Exercise on crystals that contain titanium: densities of states near the Fermi level

For this exercise we calculated the densities of states near the Fermi level of 10 crystals that contain titanium with PBE, using Quantum ESPRESSO, and collected the results in the table. Each crystal structure was first relaxed with PBEsol, and the calculations started from these geometries. The column with the mean atomic mass comes straight from the formula, not from the calculations.

| crystal | DOS within 0.2 eV of the Fermi level (states/eV per atom) | mean atomic mass (u) |
|---|---|---|
| TiB (rock salt) | 0.6 | 29.3 |
| Ti4C3N (R-3m) | 0.2 | 30.2 |
| Ti5C2N3 (I4/mmm) | 0.4 | 30.5 |
| TiSi2 (Fddd) | 0.4 | 34.7 |
| TiNb3N4 (Pm-3m) | 0.5 | 47.8 |
| TiAlCo2 (P4/mmm) | 0.7 | 48.2 |
| Hf2Ti3N5 (R-3m) | 0.4 | 57.1 |
| Ti2CuRu (P4/mmm) | 1.0 | 65.1 |
| Ti2AlPt (P4/mmm) | 1.1 | 79.4 |
| TiTaMo2 (Cmm2) | 1.1 | 105.2 |

The 4 crystals that contain nitrogen have a mean density of states near the Fermi level of 0.4 states/eV per atom, the others one of 0.8 states/eV per atom. In most cases, the crystal with the higher density of states near the Fermi level also has the higher mean atomic mass. TiB and TiSi2 go against this. The density of states near the Fermi level is higher for TiB (0.6 states/eV per atom) than for TiSi2 (0.4 states/eV per atom), whereas the mean atomic mass of TiB, 29.3 u, is lower than that of TiSi2, 34.7 u.